## Table of band gaps for crystals of space group I4/mcm

Listed below are 7 crystals of space group I4/mcm together with their band gaps, as obtained from calculations with SCAN in GPAW 26.7.0. All calculations used structures that had previously been relaxed with LDA. The mean atomic mass in the table is not a calculated result but follows directly from the chemical formula.

| crystal | band gap (eV) | mean atomic mass (u) |
|---|---|---|
| CsHF2 | 7.390 | 43.0 |
| KHF2 | 8.291 | 19.5 |
| TlTe | 0.000 | 166.0 |
| TlSe | 0.000 | 141.7 |
| TlS | 0.300 | 118.2 |
| Hf2Si | 0.000 | 128.4 |
| SrTiO3 | 2.508 | 36.7 |

Ordering the crystals by mean atomic mass shows that the band gap mostly runs the other way. Those with a higher mean atomic mass usually have a smaller band gap. A counterexample is provided by CsHF2 and SrTiO3. The former has the higher mean atomic mass, 43.0 u as opposed to 36.7 u, but the larger band gap, 7.390 eV as opposed to 2.508 eV. A comparison of group means shows that the 3 crystals that contain thallium average 0.100 eV in band gap, and the others 4.547 eV.